**Computed density, mean nearest-neighbour distance and band gap of crystals of space group C2/m that contain oxygen**

Here 10 crystals of space group C2/m that contain oxygen are listed with density, mean nearest-neighbour distance and band gap. These values were calculated in the unnamed plane-wave code with r2SCAN.

```
crystal	density (g/cm³)	mean nearest-neighbour distance (Å)	band gap (eV)
Bi4SbIO4	9.028	2.4728	0.0
In3Ag5O4	6.839	2.2969	0.0
Ba2LaNbO6	6.180	2.1810	3.6
InAgO	6.749	2.1555	0.0
Hf2N2O	11.238	2.1212	2.4
Y2Hf2O7	6.041	2.0130	4.9
TiTa2NbO8	7.594	2.0095	0.0
ZrSnO4	5.231	1.9965	4.0
Li3Al2GaO6	4.024	1.9608	6.2
SnCO4	4.094	1.5125	2.1
```

The density and the band gap tend to move in opposite directions in this table. One exception is Hf2N2O. Its density of 11.238 g/cm³ exceeds the 6.749 g/cm³ of InAgO. Its band gap, 2.4 eV, is nevertheless larger than the 0.0 eV of InAgO. Whether these crystals can all be made is not shown by such calculations. Some are purely hypothetical.